Calculated volumes per atom for 10 crystals of space group Cm (MACE-MPA-0, MACE). The mean atomic mass is not a calculated result but follows from the formula.

| crystal | volume per atom (Å³) | mean atomic mass (u) |
|---|---|---|
| Mg2Zn3CdTe2Se4 | 27.948 | 77.35 |
| HfSnSe2S2 | 25.775 | 86.54 |
| Zr2Sn2SeS7 | 24.648 | 60.27 |
| Al4GaIn2As6P | 24.598 | 63.41 |
| Ag10P2S8ICl3 | 23.141 | 67.93 |
| GaIn3N4 | 14.941 | 58.78 |
| Al2CoPd6 | 14.633 | 83.49 |
| ScBiO3 | 14.288 | 60.39 |
| AlGaO3 | 10.282 | 28.94 |
| Li3AlGaInO6 | 9.673 | 27.36 |

Of all entries, Mg2Zn3CdTe2Se4 shows the largest volume per atom (27.948 Å³) and Li3AlGaInO6 the smallest (9.673 Å³). In crystals whose mean atomic mass is higher, the volume per atom is mostly larger. Against the trend, Al2CoPd6 has a volume per atom of 14.633 Å³, smaller than the 24.648 Å³ of Zr2Sn2SeS7, even though its mean atomic mass of 83.49 u is higher than the 60.27 u of Zr2Sn2SeS7. Similar mean atomic mass, different volume per atom: Zr2Sn2SeS7 has 60.27 u and 24.648 Å³, ScBiO3 has 60.39 u and 14.288 Å³.

Caution: some of these crystals exist only on paper, and the calculations cannot tell which of them can be made.